# Computed density and volume per atom of crystals that contain lanthanum

Below are the density and volume per atom of 10 crystals that contain lanthanum. None of these numbers are measured. They come from LDA calculations done in Quantum ESPRESSO. The mean atomic mass is listed for reference. It is fixed by the formula rather than computed.

\begin{tabular}{lrrrr}
\hline
crystal & structure & density (g/cm³) & volume per atom (Å³) & mean atomic mass (u) \\
\hline
BaLaAlO4 & I4mm & 6.656 & 13.1 & 52 \\
LaTaO4 & Cmc2\_1 & 8.094 & 13.1 & 64 \\
La2Co3Cu3 & Pmmm & 9.231 & 14.5 & 81 \\
LaCu5 & P6/mmm & 8.664 & 14.6 & 76 \\
LaAl2 & cubic Laves & 5.017 & 21.3 & 64 \\
LaSc3As4 & Pm-3m & 5.486 & 21.7 & 72 \\
La4MgP4O & P-43m & 5.131 & 23.3 & 72 \\
Ba2LaSbS6 & Fm-3m & 4.546 & 26.6 & 73 \\
LaSb & rock salt & 6.604 & 32.8 & 130 \\
SrLa & P4/mmm & 4.822 & 39.0 & 113 \\
\hline
\end{tabular}

A similar density does not mean a similar volume per atom. BaLaAlO4 has 6.656 g/cm³ and LaSb has 6.604 g/cm³, yet the volumes per atom are 13.1 Å³ and 32.8 Å³. If you compare densities and volumes per atom, the crystals with the higher densities mostly have the smaller volumes per atom.

LaSb and LaAl2 are a case where the trend breaks. Although LaSb has the higher density, at 6.604 g/cm³ versus 5.017 g/cm³, its volume per atom is larger, at 32.8 Å³ versus 21.3 Å³. The mean atomic mass explains why LaSb is denser than LaAl2 despite its larger volume per atom. Its atoms weigh 130 u on average, compared with 64 u for LaAl2, and that difference outweighs the difference in volume. Splitting the table helps here: the 3 crystals that contain oxygen average 16.5 Å³ in volume per atom, the others 24.4 Å³.